**Calculated maximum gap near the Fermi level and distance to the site's neighbours of point defects in crystals that contain magnesium**

For 7 point defects in crystals that contain magnesium we ran PBE calculations in SIESTA. The table shows the resulting maximum gap near the Fermi level and distance to the site's neighbours.

```
crystal	crystal structure	defect	max. gap near the Fermi level (eV)	mean distance to neighbours (Å)
MgZn3O4	P3m1	8.33% In	1.00	2.13
MgZn4Se2S3	R3m	16.7% Cl	0.52	2.73
MgZnSe2	P6_3mc	25% Cu	0.85	2.47
NaLaMg4Bi4	P2/m	25% Te	0.55	3.17
BaMg2Bi2	P-3m1	16.7% Sn	0.48	2.94
MgZnO2	P3m1	4.17% N	1.20	2.01
Mg4SiGeO8	P3m1	Sn-doped, cell of 28 atoms	1.36	2.44
```

On the whole, a larger distance to the site's neighbours goes with a smaller maximum gap near the Fermi level in this table. Expect some exceptions. Not every pair follows this. For NaLaMg4Bi4 with 25% Te the distance to the site's neighbours is 3.17 Å and the maximum gap near the Fermi level is 0.55 eV. For MgZn4Se2S3 with 16.7% Cl they are 2.73 Å and 0.52 eV. So the larger distance to the site's neighbours here comes with the larger maximum gap near the Fermi level.